## Calculated density, volume per atom and formation energy for crystals of space group R3m

Calculations with MACE-MPA-0 in MACE gave the density, volume per atom and formation energy listed here. The table holds 13 crystals of space group R3m. Unlike the other columns, the mean atomic mass is not computed. The formula gives it.

```json
[
  {"crystal": "TaMoCN", "density (g/cm³)": 11.7, "mean atomic mass (u)": 75.7, "volume per atom (Å³)": 10.8, "formation energy (eV/atom)": -0.518},
  {"crystal": "Co2Ni2Pt", "density (g/cm³)": 11.7, "mean atomic mass (u)": 86.1, "volume per atom (Å³)": 12.2, "formation energy (eV/atom)": 0.033},
  {"crystal": "Ga3InN4", "density (g/cm³)": 6.2, "mean atomic mass (u)": 47.5, "volume per atom (Å³)": 12.7, "formation energy (eV/atom)": -0.330},
  {"crystal": "ScAlSb2O6", "density (g/cm³)": 5.0, "mean atomic mass (u)": 41.1, "volume per atom (Å³)": 13.6, "formation energy (eV/atom)": -2.364},
  {"crystal": "GeSnC2", "density (g/cm³)": 5.9, "mean atomic mass (u)": 53.8, "volume per atom (Å³)": 15.1, "formation energy (eV/atom)": 0.671},
  {"crystal": "LaCeZn17", "density (g/cm³)": 7.3, "mean atomic mass (u)": 73.2, "volume per atom (Å³)": 16.6, "formation energy (eV/atom)": -0.247},
  {"crystal": "CeGa3B3", "density (g/cm³)": 5.2, "mean atomic mass (u)": 54.5, "volume per atom (Å³)": 17.4, "formation energy (eV/atom)": 0.144},
  {"crystal": "AlBSbAs", "density (g/cm³)": 4.6, "mean atomic mass (u)": 58.6, "volume per atom (Å³)": 21.0, "formation energy (eV/atom)": 0.042},
  {"crystal": "Zn5Se2S3", "density (g/cm³)": 4.5, "mean atomic mass (u)": 58.1, "volume per atom (Å³)": 21.6, "formation energy (eV/atom)": -0.764},
  {"crystal": "Cd2SnPb2S5", "density (g/cm³)": 6.4, "mean atomic mass (u)": 91.8, "volume per atom (Å³)": 23.9, "formation energy (eV/atom)": -0.494},
  {"crystal": "Ga7Sb3P4", "density (g/cm³)": 4.7, "mean atomic mass (u)": 69.8, "volume per atom (Å³)": 24.5, "formation energy (eV/atom)": -0.246},
  {"crystal": "SrCaBr2Cl2", "density (g/cm³)": 3.3, "mean atomic mass (u)": 59.7, "volume per atom (Å³)": 29.9, "formation energy (eV/atom)": -2.366},
  {"crystal": "Ga2In3Sb4P", "density (g/cm³)": 5.3, "mean atomic mass (u)": 100.2, "volume per atom (Å³)": 31.5, "formation energy (eV/atom)": -0.138}
]
```

The formation energy ranges from -2.366 eV/atom for SrCaBr2Cl2 to 0.671 eV/atom for GeSnC2. Formation energy does not tell us much about density here. There is no clear pattern.